For 9 crystals that contain tungsten I have put together the minimum optical phonon frequency, maximum zone-centre phonon frequency without LO shift, Young's modulus and volume per atom below. None of these numbers are measured. They come from CHGNet 0.3.0 calculations run in the chgnet package.

```
crystal     structure  min. optical phonon at Γ (cm⁻¹)  max. phonon at Γ, no LO shift (cm⁻¹)  Young's modulus (GPa)  volume per atom (Å³)
WSn3Pb3O12         R3                               39                                   714                  103.6                  14.4
WMoO6          P4/mmm                             -196                                  1031                  242.8                  14.3
TaWO5            Amm2                               39                                   788                  133.4                  14.2
TiWO5          Pmn2_1                               19                                   879                  117.2                  13.5
VWO5           Pmn2_1                               23                                   698                   91.0                  13.4
WSn3O8             P2                               79                                   487                   73.9                  13.2
CrWO6           Fm-3m                             -158                                   828                  170.2                  13.2
LiTiWO5          Amm2                               47                                   680                   73.5                  12.1
WSiO4         P-42_1m                              104                                   869                  211.5                  10.1
```

WMoO6 has the highest Young's modulus in the table, at 242.8 GPa. The lowest Young's modulus belongs to LiTiWO5, at 73.5 GPa. There is a tendency for a higher Young's modulus to go with a higher maximum zone-centre phonon frequency without LO shift. It is a tendency, not a strict rule. Compare CrWO6 with TiWO5: the Young's modulus is 170.2 GPa for CrWO6 and 117.2 GPa for TiWO5, so CrWO6 has the higher Young's modulus. Even so, its maximum zone-centre phonon frequency without LO shift of 828 cm⁻¹ is lower than the 879 cm⁻¹ of TiWO5. Before you use these phonon frequencies, keep in mind that any negative value stands for an imaginary frequency. Such a frequency shows that the structure given here is not stable.